Table of band gaps for crystals of space group R3m

The band gaps in this table belong to 9 crystals of space group R3m and result from calculations with PBE in ABINIT 10.8.3. You start from structures that were already relaxed with PBE+D3(BJ). The column with the mean atomic mass follows from the formula and does not depend on the calculations. As a rule, PBE gives band gaps below the measured ones.

```
crystal    band gap (eV)  mean atomic mass (u)
AlAgNCl            0.000                  46.1
ScNbPS2            0.000                  46.6
MoS2               0.755                  53.4
GaInS2             0.924                  62.2
Ga2SeS             1.137                  62.6
AlAuNCl            0.000                  68.4
Nb2TeSeS2          0.000                  76.1
WS2                0.902                  82.7
BiSbS3             0.383                  85.4
```

The mean atomic mass and the band gap show no clear relation in this table.